## A table of calculated maximum shift of a host atom, outward shift of the neighbours and maximum gap near the Fermi level for point defects in crystals that contain lead

We calculated the maximum shift of a host atom, outward shift of the neighbours and maximum gap near the Fermi level of 13 point defects in crystals that contain lead with PBE, using VASP 6.6.1, and collected the results in the table below.

| crystal | crystal structure | defect | max. shift of a host atom (Å) | mean outward shift of neighbours (Å) | max. gap near the Fermi level (eV) |
|---|---|---|---|---|---|
| Ca2PbO4 | Pbam | Ca vacancy, cell of 27 atoms | 0.314 | 0.2 | 1.378 |
| BaSn2PbO6 | Amm2 | Sn vacancy, cell of 29 atoms | 0.860 | 0.2 | 1.067 |
| SnPbTeS | R3m | S vacancy, cell of 27 atoms | 0.102 | 0.0 | 0.294 |
| Ti2SnPb3O9 | Cmm2 | O vacancy (next to 2 Ti), cell of 29 atoms | 0.293 | 0.2 | 1.083 |
| SnPbTeSe | R3m | Pb vacancy, cell of 27 atoms | 0.224 | 0.1 | 0.548 |
| TaAlPb2O6 | P4/mmm | Ta-on-Pb antisite, cell of 30 atoms | 0.452 | 0.0 | 2.102 |
| ZrTi2Pb3O9 | Pmm2 | Pb vacancy (site 2 of 2), cell of 29 atoms | 0.599 | 0.2 | 1.686 |
| ZrTiPb2O6 | Amm2 | O vacancy (next to 1 Zr), cell of 29 atoms | 0.635 | 0.4 | 1.508 |
| Pb5TeS4 | R-3m | Pb vacancy (site 2 of 3), cell of 29 atoms | 0.188 | 0.2 | 0.886 |
| HfTiPb2O6 | P4mm | Pb vacancy, cell of 29 atoms | 0.622 | 0.2 | 1.908 |
| Pb2SeS | R-3m | Pb vacancy, cell of 27 atoms | 0.209 | 0.1 | 0.775 |
| Ba2SnPbO6 | C2/m | O vacancy (5-fold site), cell of 29 atoms | 0.266 | 0.0 | 0.341 |
| MgPbC2N4 | C2/m | Mg vacancy, cell of 31 atoms | 0.337 | 0.3 | 1.237 |

The data showed a general tendency for the maximum shift of a host atom to be larger where the maximum gap near the Fermi level was larger. One deviation concerned the Ta-on-Pb antisite in TaAlPb2O6 and the Sn vacancy in BaSn2PbO6. Although the Ta-on-Pb antisite in TaAlPb2O6 had the larger maximum gap near the Fermi level, with 2.102 eV against 1.067 eV, its maximum shift of a host atom (0.452 Å) was smaller than that of the Sn vacancy in BaSn2PbO6 (0.860 Å). A mean maximum gap near the Fermi level of 0.667 eV was found for the 5 crystals that contain tin, and one of 1.435 eV for the rest.